### Band gaps of crystals that contain hafnium

The table summarizes the band gaps computed for 6 crystals that contain hafnium, using the vdW-DF-cx method as implemented in SIESTA. Structural relaxation was performed separately, using r2SCAN, before the properties were computed. Unlike the other quantities, the mean atomic mass is fixed by the chemical formula and requires no calculation.

```
crystal	structure	band gap (eV)	mean atomic mass (u)
HfTaC2	Pm	0.00	95.87
BaHfSnPbO6	P4/mmm	1.83	73.77
HfTiSnN3	I4mm	0.00	64.51
ZrHfTiGeO8	P222	2.89	43.18
HfCo5NiGe6	Cmm2	0.00	74.43
HfMoO5	Pm	0.67	50.63
```

A close match in mean atomic mass between BaHfSnPbO6 (73.77 u) and HfCo5NiGe6 (74.43 u) is not reflected in the band gap, which amounts to 1.83 eV and 0.00 eV, respectively. A higher mean atomic mass is generally accompanied by a smaller band gap, although the trend is not strict. This tendency is not followed by BaHfSnPbO6 and HfTiSnN3. Although the mean atomic mass of BaHfSnPbO6 is higher (73.77 u against 64.51 u), its band gap of 1.83 eV is larger than the 0.00 eV of HfTiSnN3. Averaged over the 3 crystals that contain oxygen, the band gap amounts to 1.80 eV. The average over the rest of the table is 0.00 eV.